Computed values for sheets that contain selenium: layer spacing, electron affinity and effective electron mass

The following table gives calculated values for 12 sheets that contain selenium: the layer spacing, electron affinity and effective electron mass, obtained with r2SCAN+D3(BJ) in VASP.

\begin{tabular}{lrrrr}
\hline
crystal & form & layer spacing (Å) & electron affinity (eV) & electron mass (mₑ) \\
\hline
Bi2Te2Se & 3 layers & 10.296 & 4.571 & 0.10 \\
Sb4Te5Se & 2 layers & 10.290 & 4.341 & 0.11 \\
Sb4Te3Se3 & 2 layers & 10.037 & 4.520 & 0.11 \\
In4Se3S & 2 layers & 8.404 & 4.382 & 0.19 \\
W2TeSe3 & 2 layers & 6.952 & 3.976 & 0.65 \\
WMoTeSe3 & 2 layers & 6.564 & 3.655 & 0.51 \\
W2SeS3 & 2 layers & 6.337 & 3.672 & 0.31 \\
ZrSn3Se8 & 2 layers & 6.231 & 5.798 & 0.30 \\
GeAsSe & 2 layers & 5.997 & 3.792 & 0.70 \\
Hf3SeS5 & 3 layers & 5.977 & 5.112 & 0.45 \\
PtSnSe2S2 & 3 layers & 5.786 & 4.837 & 0.57 \\
InSe & 4 layers & 4.656 & 3.988 & 0.32 \\
\hline
\end{tabular}

No crystal in the table has an effective electron mass above that of GeAsSe, which is 0.70 mₑ, and none has one below that of Bi2Te2Se, which is 0.10 mₑ. As a tendency, a larger layer spacing goes with a smaller effective electron mass. A few crystals may depart from it.

The trend does not hold for W2TeSe3 and InSe. Although W2TeSe3 has the larger layer spacing, 6.952 Å compared with 4.656 Å, its effective electron mass of 0.65 mₑ is larger than that of InSe, 0.32 mₑ. The tendency is broken once more by WMoTeSe3 and ZrSn3Se8. For WMoTeSe3 we find a layer spacing of 6.564 Å, and for ZrSn3Se8 one of 6.231 Å, so WMoTeSe3 has the larger layer spacing. Its effective electron mass, however, is 0.51 mₑ and therefore larger than the 0.30 mₑ found for ZrSn3Se8. Compare GeAsSe and Hf3SeS5. With a layer spacing of 5.997 Å and 5.977 Å, they are almost alike in this respect, yet the effective electron mass is 0.70 mₑ for GeAsSe and 0.45 mₑ for Hf3SeS5.